### Results for crystals of the CdI2 type that contain molybdenum: lattice parameter c, volume per atom and formation energy

This table gives computed lattice parameter c, volume per atom and formation energy for 6 crystals of the CdI2 type that contain molybdenum. The calculations used PET-OMAD-S as implemented in UPET.

| crystal | c (Å) | volume per atom (Å³) | formation energy (eV/atom) |
|---|---|---|---|
| W2Mo | 2.7277 | 15.6 | 0.00 |
| Ta2Mo | 2.8502 | 16.8 | -0.10 |
| Nb2Mo | 2.8302 | 16.7 | -0.06 |
| Al2Mo | 2.6876 | 14.9 | -0.15 |
| NbMo2 | 2.7678 | 16.0 | -0.07 |
| Ru2Mo | 2.6544 | 14.2 | 0.26 |

We find no exception: the ranking by lattice parameter c equals the ranking by volume per atom.